The following table reports calculated values of the minimum direct gaps for 10 crystals that contain fluorine, obtained at the HSE06 level in VASP 6.6.1. Structural relaxation preceded the calculations and was performed with LDA. Mean atomic masses are included for reference and follow from the formulas rather than from any calculation.

| crystal | structure | mean atomic mass (u) | minimum direct gap (eV) |
|---|---|---|---|
| Cs2Tl2Br3F3 | R3m | 97.1 | 3.189 |
| Cs2In2Br3F3 | R3m | 79.2 | 3.675 |
| CsBr2F | P4/mmm | 77.9 | 3.219 |
| SnClF | P6_3/mmc | 57.7 | 3.135 |
| RbF | rock salt | 52.2 | 8.301 |
| NaBr2F | P4/mmm | 50.4 | 1.807 |
| Ba2ScGaO4F2 | I4/mmm | 49.1 | 5.274 |
| Cs2NaScF6 | Fm-3m | 44.8 | 9.615 |
| Cs2NaAlF6 | Fm-3m | 43.0 | 9.837 |
| Sr2CaF6 | P-3m1 | 36.6 | 9.480 |

Taken together, the entries show the mean atomic mass falling as the minimum direct gap grows in most cases, so that a larger minimum direct gap mostly goes with a lower mean atomic mass. One pair that goes against it is Cs2In2Br3F3 and NaBr2F. Although Cs2In2Br3F3 has the larger minimum direct gap, 3.675 eV compared with 1.807 eV, its mean atomic mass of 79.2 u is higher than the 50.4 u of NaBr2F. The comparison of Cs2Tl2Br3F3 and SnClF is instructive: their minimum direct gaps, 3.189 eV and 3.135 eV, nearly coincide, yet their mean atomic masses of 97.1 u and 57.7 u are clearly apart.

Whether all of these crystals can be made is not something calculations of this kind can settle, and some of them exist only on paper.